This table holds calculated defect formation energy and density of states near the Fermi level for 6 carbon vacancies. The method was r2SCAN, run in GPAW 26.7.0.

| crystal | crystal structure | defect | defect formation energy (eV) | DOS within 0.4 eV of the Fermi level (states/eV per atom) |
|---|---|---|---|---|
| Si2GeC | R3m | C vacancy, cell of 27 atoms | −0.701 | 0.161 |
| HfC | rock salt | C vacancy, cell of 31 atoms | −0.608 | 0.165 |
| Ge2PbC3 | P3m1 | C vacancy (site 2 of 3), cell of 23 atoms | −2.430 | 0.201 |
| TiNbC2 | R-3m | C vacancy, cell of 27 atoms | 0.515 | 0.277 |
| Ti8C5 | R-3m | C vacancy (site 2 of 3), cell of 25 atoms | −0.252 | 0.479 |
| MoSiC2 | P-4m2 | C vacancy, cell of 31 atoms | 0.343 | 0.578 |

Here density of states near the Fermi level and defect formation energy mostly rise together. A higher density of states near the Fermi level usually comes with a higher defect formation energy. The C vacancy in Ge2PbC3 and the C vacancy in Si2GeC break the pattern. With 0.201 states/eV per atom against 0.161 states/eV per atom, the C vacancy in Ge2PbC3 has the higher density of states near the Fermi level. Its defect formation energy of −2.430 eV is lower than the −0.701 eV of the C vacancy in Si2GeC.

We treat neutral defects only. Their energies refer to exchange of atoms with the pure elements.